Listed below are the bulk modulus, maximum zone-centre phonon frequency without LO shift and Debye temperature of 10 crystals of space group P2/m. The values were calculated with SevenNet at the SevenNet-l3i5 level.

```
crystal     bulk modulus (GPa)  max. phonon at Γ, no LO shift (cm⁻¹)  elastic Debye temperature (K)
WMo3                    279.95                                   212                         280.51
CoNi4Ru3                246.57                                   297                         416.86
Mn2FeNi                 220.63                                   333                         497.04
YAl2GaN4                213.57                                   754                         658.66
Sc2AlInN4               185.00                                   676                         587.47
Sc2AlIn3N6              180.91                                   622                         548.17
Fe3NiSb4                116.25                                   233                         282.91
Mg2ZnCd3O6              112.58                                   534                         380.57
Na3Co3GeO8              109.81                                   645                         464.40
Ni3AuSn4                103.54                                   235                         211.69
```

The Debye temperatures range from 211.69 K for Ni3AuSn4 to 658.66 K for YAl2GaN4. A broad positive correlation between maximum zone-centre phonon frequency without LO shift and Debye temperature is observed, with a higher maximum zone-centre phonon frequency without LO shift mostly going together with a higher Debye temperature.

One counterexample is found in Mg2ZnCd3O6, whose maximum zone-centre phonon frequency without LO shift is higher than that of CoNi4Ru3 (534 cm⁻¹ against 297 cm⁻¹) while its Debye temperature is lower (380.57 K against 416.86 K). Averaged over the 3 crystals that contain aluminium, the Debye temperature amounts to 598.10 K. The average over the rest of the table is 362.00 K.